# Calculated band gap and energy above the bulk of sheets that contain calcium

For 9 sheets that contain calcium, the band gap and energy above the bulk were calculated with PBE+D3(BJ), using GPAW 26.7.0, and are given below.

| crystal | form | band gap (eV) | energy above the bulk (J/m²) |
|---|---|---|---|
| CaPb3I8 | single layer | 2.8 | 0.20 |
| CaMg2Cl6 | 2 layers | 5.4 | 0.20 |
| CaMg2I6 | 2 layers | 3.6 | 0.21 |
| CaAsTe3 | single layer | 0.8 | 0.29 |
| CaHBr | 2 layers | 4.2 | 0.33 |
| CaNiPI | 2 layers | 0.0 | 0.40 |
| Ca2FeClO3 | single layer | 0.0 | 0.49 |
| CaCdH4O4 | 3 layers | 2.7 | 0.50 |
| CaBiS2F | single layer | 0.7 | 0.66 |

Where the band gap was larger, the energy above the bulk was usually lower. One counterexample was CaHBr, whose band gap of 4.2 eV was larger than that of CaPb3I8, at 2.8 eV. Its energy above the bulk, 0.33 J/m², was nevertheless higher than the 0.20 J/m² found for CaPb3I8.